**Minimum direct gap, formation energy and mean nearest-neighbour distance across crystals of space group Pm**

This table covers 10 crystals of space group Pm. Its columns give the minimum direct gap, formation energy and mean nearest-neighbour distance, computed with LDA using VASP. The mean atomic mass is given by the composition. The calculations do not produce it.

| crystal | mean atomic mass (u) | minimum direct gap (eV) | formation energy (eV/atom) | mean nearest-neighbour distance (Å) |
|---|---|---|---|---|
| In4Se3S | 91.03 | 0.3 | −0.5040 | 2.580 |
| AlInAsP | 61.92 | 1.0 | −0.3457 | 2.431 |
| TaVO5 | 44.56 | 1.2 | −2.8336 | 1.814 |
| Al7GaAs8 | 53.62 | 1.3 | −0.4475 | 2.441 |
| Na2TeH2O | 31.93 | 1.6 | −0.9008 | 1.637 |
| KNaH4N2 | 11.77 | 1.9 | −0.5180 | 1.394 |
| Mg3Zn5S8 | 41.02 | 2.3 | −1.1108 | 2.318 |
| ZrSi5N8 | 24.55 | 2.7 | −1.3757 | 1.745 |
| Mg2Sc2AlGaO8 | 25.94 | 3.9 | −3.2978 | 1.926 |
| Si5GeN8 | 23.22 | 4.2 | −1.2780 | 1.734 |

Now compare the mean atomic mass with the mean nearest-neighbour distance. Crystals whose mean atomic mass is higher mostly have a larger mean nearest-neighbour distance too. This is a tendency, not a strict rule. Na2TeH2O and ZrSi5N8 break the pattern. The mean atomic mass of Na2TeH2O is higher: 31.93 u against 24.55 u. But its mean nearest-neighbour distance is smaller: 1.637 Å against 1.745 Å. In the table, In4Se3S has the largest mean nearest-neighbour distance. That value is 2.580 Å. At the other end sits KNaH4N2, with 1.394 Å.